Films that contain titanium: work function and density of states near the Fermi level

Calculated values of work function and density of states near the Fermi level are reported here for 9 films that contain titanium. All calculations used r2SCAN+rVV10 as implemented in VASP 6.6.1. Prior to these calculations, all structures had been relaxed with PBE.

| crystal | crystal structure | film | work function (eV) | DOS within 0.2 eV of the Fermi level (states/eV per atom) |
|---|---|---|---|---|
| TiMoN2(11-20) | P-6m2 | 4.3 Å | 3.931 | 0.652 |
| TiMo2(010) | Fmmm | 4.6 Å | 4.607 | 1.485 |
| TiAs(11-20) | P6_3/mmc | 9.1 Å | 4.345 | 0.740 |
| TiS(11-20) | WC type | 8.2 Å | 3.729 | 0.679 |
| HfTi2N3(110) | I4/mmm | 4.4 Å | 2.426 | 0.477 |
| Ti2CN(10-10) | R-3m | 3.5 Å | 3.221 | 0.339 |
| TiW2(100) | Fmmm | 6.3 Å | 3.986 | 1.210 |
| TiTaNbC3(110) | I4mm | 6.7 Å | 3.599 | 0.236 |
| TiZnNiCu(110) | P4mm | 6.5 Å | 4.436 | 0.692 |

Crystals with a higher density of states near the Fermi level tend to have a larger work function as well. HfTi2N3(110) and TiTaNbC3(110) do not follow this tendency. HfTi2N3(110) has the higher density of states near the Fermi level (0.477 states/eV per atom against 0.236 states/eV per atom), but its work function is smaller (2.426 eV against 3.599 eV). A second exception is TiW2(100) against TiZnNiCu(110): the density of states near the Fermi level of TiW2(100) is higher (1.210 states/eV per atom against 0.692 states/eV per atom), yet its work function is smaller (3.986 eV against 4.436 eV). Of all entries, TiMo2(010) shows the highest density of states near the Fermi level (1.485 states/eV per atom) and TiTaNbC3(110) the lowest (0.236 states/eV per atom). Averaged over the 3 entries that contain nitrogen, the density of states near the Fermi level is 0.489 states/eV per atom, compared with 0.840 states/eV per atom for the rest.